Calculated values of the mean nearest-neighbour distance, maximum atomic spin moment and density of states near the Fermi level follow for 6 films with (001) faces. The method is PBE, and the program is Quantum ESPRESSO 7.5.

```
crystal        crystal structure                     film  mean nearest-neighbour distance (Å)  max. spin moment of an atom (μB)  DOS within 0.2 eV of the Fermi level (states/eV per atom)
FeCo(001)                   Imma                    4.0 Å                               2.3711                              2.86                                                       0.76
Ti2V3O10(001)                  –   7 Å, Ti at the surface                               1.8517                              0.95                                                       0.38
Co2Ru3(001)                    –  10 Å, Co at the surface                               2.5464                              1.63                                                       1.67
CrTe(001)              rock salt                   11.4 Å                               2.8103                              3.80                                                       0.53
Co(001)                      fcc                   15.8 Å                               2.4662                              1.91                                                       1.18
Co3Se4(001)                 C2/m                   10.7 Å                               2.3118                              0.94                                                       0.85
```

Crystals with a larger mean nearest-neighbour distance mostly have a larger maximum atomic spin moment as well. Compare Co2Ru3(001) with FeCo(001): the mean nearest-neighbour distance is 2.5464 Å and 2.3711 Å, so Co2Ru3(001) has the larger mean nearest-neighbour distance. The maximum atomic spin moment of Co2Ru3(001) (1.63 μB) is nevertheless smaller than that of FeCo(001) (2.86 μB).